UPET calculations at the PET-OMat-S level provide the elastic constant C11, volume per atom and elastic constant C33 listed here for 7 crystals of space group P4/mmm.

| crystal | C11 (GPa) | volume per atom (Å³) | C33 (GPa) |
|---|---|---|---|
| TaNb3Co12 | 299.1 | 12.076 | 299 |
| MnW | 251.5 | 13.500 | 265 |
| Ti2CrAl12Mo | 178.4 | 15.255 | 228 |
| Fe5Co2Ni2Pd | 148.1 | 11.990 | 228 |
| NiPd | 266.7 | 13.173 | 212 |
| Li2TiAu | 62.7 | 15.953 | 68 |
| La2GaIn | 59.3 | 28.964 | 61 |

In most cases, the crystals whose volume per atom is larger have a lower elastic constant C33. One exception is MnW: its volume per atom is larger than that of Fe5Co2Ni2Pd (13.500 Å³ against 11.990 Å³), yet its elastic constant C33 is higher (265 GPa against 228 GPa). The largest volume per atom in the table belongs to La2GaIn (28.964 Å³), the smallest to Fe5Co2Ni2Pd (11.990 Å³).